## Crystals of space group Pm: calculated minimum optical phonon frequency, maximum zone-centre phonon frequency without LO shift, volume per atom and density

For 8 crystals of space group Pm, the minimum optical phonon frequency, maximum zone-centre phonon frequency without LO shift, volume per atom and density given below were computed with UPET at the PET-OMat-S level.

| crystal | min. optical phonon at Γ (cm⁻¹) | max. phonon at Γ, no LO shift (cm⁻¹) | volume per atom (Å³) | density (g/cm³) |
|---|---|---|---|---|
| VPd2PtSi4 | 89 | 386.84 | 14.79 | 8.019 |
| W4Si7Ge | 128 | 418.87 | 13.88 | 10.014 |
| TaNiIr2Si4 | 69 | 430.39 | 14.23 | 10.741 |
| CdCu3O4 | 46 | 491.06 | 12.51 | 6.088 |
| AlGaIn2N4 | 96 | 676.73 | 13.44 | 5.907 |
| Si8Ge5C3 | -561 | 742.82 | 17.53 | 3.693 |
| Y4Sc2InBN8 | 61 | 1651.58 | 14.15 | 5.012 |
| Na2PH2Cl | -2176 | 2168.63 | 18.72 | 1.692 |

The maximum zone-centre phonon frequency without LO shift ranges from 386.84 cm⁻¹ for VPd2PtSi4 to 2168.63 cm⁻¹ for Na2PH2Cl. With some exceptions, the crystals with a higher density show a lower maximum zone-centre phonon frequency without LO shift. One departure from the trend concerns TaNiIr2Si4 and VPd2PtSi4: the density of TaNiIr2Si4 is higher (10.741 g/cm³ versus 8.019 g/cm³), yet its maximum zone-centre phonon frequency without LO shift (430.39 cm⁻¹) is higher than that of VPd2PtSi4 (386.84 cm⁻¹). For the 4 entries that contain silicon, the mean maximum zone-centre phonon frequency without LO shift amounts to 494.73 cm⁻¹, as against 1247.00 cm⁻¹ for the rest. In the phonon table, negative frequencies denote imaginary modes, which indicate that the structure is not dynamically stable in this form. These results do not show that every crystal considered can be synthesised. Several of the structures are hypothetical.